## Calculated linear thermal expansion coefficient at 300 K and formation energy of crystals of space group P-43m

This table contains 9 crystals of space group P-43m. For each, the linear thermal expansion coefficient at 300 K and formation energy were calculated with PBEsol in VASP.

<table>
<tr><th>crystal</th><th>linear thermal expansion at 300 K (×10⁻⁶/K)</th><th>formation energy (eV/atom)</th></tr>
<tr><td>In3BP4</td><td>4.93</td><td>-0.06</td></tr>
<tr><td>Hg4TeS3</td><td>3.15</td><td>-0.14</td></tr>
<tr><td>LuY3Ni4Sb4</td><td>10.52</td><td>-0.94</td></tr>
<tr><td>Ti4Ni3PtGe4</td><td>7.77</td><td>-0.76</td></tr>
<tr><td>Nb4Fe3RuSb4</td><td>6.40</td><td>-0.40</td></tr>
<tr><td>GaIn3P4</td><td>4.75</td><td>-0.24</td></tr>
<tr><td>Mg4Cu4SnSb3</td><td>16.04</td><td>-0.27</td></tr>
<tr><td>Li4ZnCd3As4</td><td>16.20</td><td>-0.47</td></tr>
<tr><td>Al4Sb3As</td><td>3.95</td><td>-0.17</td></tr>
</table>

In most cases, a higher formation energy goes with a smaller linear thermal expansion coefficient at 300 K. The tendency does not hold for In3BP4 compared with Al4Sb3As. Although the formation energy of In3BP4 is higher, at -0.06 eV/atom against -0.17 eV/atom, its linear thermal expansion coefficient at 300 K of 4.93 ×10⁻⁶/K is larger than the 3.95 ×10⁻⁶/K of Al4Sb3As. A further exception concerns Mg4Cu4SnSb3 and Ti4Ni3PtGe4: Mg4Cu4SnSb3 has the higher formation energy (-0.27 eV/atom against -0.76 eV/atom), yet its linear thermal expansion coefficient at 300 K is larger (16.04 ×10⁻⁶/K against 7.77 ×10⁻⁶/K). Of all entries, In3BP4 has the highest formation energy (-0.06 eV/atom) and LuY3Ni4Sb4 the lowest formation energy (-0.94 eV/atom).